**Calculated maximum atomic spin moment and maximum gap near the Fermi level of silver-doped crystals**

The table gives the maximum atomic spin moment and maximum gap near the Fermi level calculated for 6 silver-doped crystals. The calculations were performed with CP2K at the LDA level. Prior to these calculations, all structures were relaxed at the r2SCAN level.

```
crystal  crystal structure                      defect  max. spin moment of an atom (μB)  max. gap near the Fermi level (eV)
Mg7ZnS8               Cmmm  Ag-doped, cell of 48 atoms                              0.18                               0.989
TiO2              I4_1/amd  Ag-doped, cell of 30 atoms                              0.28                               0.991
GaN            zinc blende  Ag-doped, cell of 32 atoms                              0.33                               1.019
ZnMoO4                P2/c  Ag-doped, cell of 24 atoms                              0.39                               1.117
TiZnO3                 R-3  Ag-doped, cell of 40 atoms                              0.39                               2.096
MgMoO4                C2/m  Ag-doped, cell of 24 atoms                              0.44                               2.411
```

The maximum gap near the Fermi level ranges from 0.989 eV for Ag-doped Mg7ZnS8 to 2.411 eV for Ag-doped MgMoO4. A tendency for the maximum gap near the Fermi level to be larger in crystals whose maximum atomic spin moment is larger can be seen in the table.